**Computed net spin moment per atom and band gap of crystals of three elements**

We calculate the net spin moment per atom and band gap of 16 crystals of three elements with PBE0, using VASP 6.6.1, and collect the results in the table below. The structures come from a prior relaxation with PBEsol.

| crystal | net moment per atom (μB) | band gap (eV) |
|---|---|---|
| NaMnF4 (Cmmm) | 0.667 | 3.774 |
| GdPtSb (half-Heusler) | 2.330 | 1.406 |
| NaV2O5 (Pmmn) | 0.125 | 1.919 |
| DyTaO4 (P2/c) | 0.833 | 6.335 |
| Li2CoCl4 (Cmmm) | 0.429 | 4.145 |
| MnSiN2 (Pna2_1) | 0.000 | 4.813 |
| NaMnH3 (cubic perovskite) | 0.000 | 3.266 |
| LaCeO3 (P3m1) | 0.200 | 3.290 |
| MgMnTe2 (P3m1) | 1.250 | 3.099 |
| NdBrO (Cmme) | 0.000 | 5.263 |
| RbMnH3 (cubic perovskite) | 0.000 | 3.991 |
| Na2FeO4 (Cmcm) | 0.286 | 3.551 |
| NdPO4 (P6_222) | 0.500 | 6.351 |
| KMnH3 (cubic perovskite) | 0.000 | 4.274 |
| ZnNi3O4 (R-3m) | 0.000 | 4.555 |
| RbMnSb (P4/nmm) | 0.000 | 2.370 |

We find no clear connection between the net spin moment per atom and the band gap here.